Crystals of space group Fm-3m: density of states near the Fermi level and mean nearest-neighbour distance

The values of density of states near the Fermi level and mean nearest-neighbour distance in this table are calculated, not measured. They come from PBE runs in SIESTA for 12 crystals of space group Fm-3m.

| crystal | DOS within 0.2 eV of the Fermi level (states/eV per atom) | mean nearest-neighbour distance (Å) |
|---|---|---|
| LaMg3 | 0.517 | 3.25 |
| ZrNbF6 | 1.062 | 2.08 |
| Ca2TiReO6 | 0.418 | 2.12 |
| NaSr2OsS6 | 0.981 | 2.58 |
| LaH3 | 0.036 | 2.41 |
| K2TaCl6 | 0.835 | 2.65 |
| Zn7Mo | 0.294 | 2.72 |
| Zn3Au | 0.198 | 2.70 |
| Li3Au | 0.331 | 2.71 |
| Sr2CuWO6 | 0.392 | 2.13 |
| Sr2CuWS6 | 0.531 | 2.58 |
| Sr2CuWSe6 | 0.667 | 2.74 |

The highest density of states near the Fermi level here is 1.062 states/eV per atom, for ZrNbF6. The lowest is 0.036 states/eV per atom, for LaH3. These data show no clear trend of density of states near the Fermi level with mean nearest-neighbour distance. A similar mean nearest-neighbour distance does not mean a similar density of states near the Fermi level. Zn3Au has 2.70 Å and 0.198 states/eV per atom, while Sr2CuWSe6 has 2.74 Å and 0.667 states/eV per atom. In the series Sr2CuWO6 0.392 states/eV per atom, Sr2CuWS6 0.531 states/eV per atom, Sr2CuWSe6 0.667 states/eV per atom, one element moves down its group of the periodic table. The density of states near the Fermi level rises at each step.